# Calculated volume per atom and density for crystals of space group R3m that contain sulfur

The table lists volume per atom and density for 10 crystals of space group R3m that contain sulfur, calculated at the PBE level with Quantum ESPRESSO. The mean atomic mass is not a calculated result but follows from the formula. Volumes from PBE are usually a little larger than measured ones, which makes the densities slightly too low.

| crystal | volume per atom (Å³) | mean atomic mass (u) | density (g/cm³) |
|---|---|---|---|
| Cd2SeS | 28.0 | 84 | 4.986 |
| CdS | 26.1 | 72 | 4.588 |
| Zn5Se2S3 | 21.4 | 58 | 4.501 |
| NaCrSeS | 19.6 | 47 | 3.942 |
| MgS | 23.1 | 28 | 2.027 |
| Cd5Hg3Se4S4 | 28.3 | 100 | 5.900 |
| MgCdS2 | 24.6 | 50 | 3.389 |
| MgAlGaS4 | 20.9 | 36 | 2.824 |
| MgZn3CdS5 | 21.9 | 49 | 3.736 |
| CdHgSeS | 28.4 | 106 | 6.204 |

A higher mean atomic mass generally goes with a higher density across these crystals. MgCdS2 and NaCrSeS go against this tendency: MgCdS2 has the higher mean atomic mass (50 u against 47 u), yet its density is lower (3.389 g/cm³ against 3.942 g/cm³). The lower density of MgCdS2 compared with NaCrSeS comes from looser packing, not from lighter atoms. The volume per atom is 24.6 Å³ against 19.6 Å³, which outweighs the heavier atoms of MgCdS2. Averaged over the 4 crystals that contain magnesium, the density is 2.994 g/cm³, compared with 5.020 g/cm³ for the rest.